The table lists Fermi velocity and density of states near the Fermi level for 6 crystals of space group Cm, calculated with PBE in FLEUR. Structures were relaxed beforehand with PBEsol. Unlike the other columns, the mean atomic mass is taken from the formula.

| crystal | mean Fermi velocity (×10⁵ m/s) | DOS within 0.2 eV of the Fermi level (states/eV per atom) | mean atomic mass (u) |
|---|---|---|---|
| NiCu2Ir | 2.38 | 1.07 | 95 |
| MgIn2As | 7.42 | 0.23 | 82 |
| NiCu2Ag | 5.12 | 0.51 | 73 |
| In3Sn | 8.47 | 0.35 | 116 |
| Ga3Sn | 9.78 | 0.27 | 82 |
| NiCu2Pt | 2.68 | 0.91 | 95 |

As the density of states near the Fermi level rises, the Fermi velocity mostly falls. Compared with MgIn2As, In3Sn has the higher density of states near the Fermi level (0.35 states/eV per atom against 0.23 states/eV per atom), yet its Fermi velocity of 8.47 ×10⁵ m/s is higher than the 7.42 ×10⁵ m/s of MgIn2As.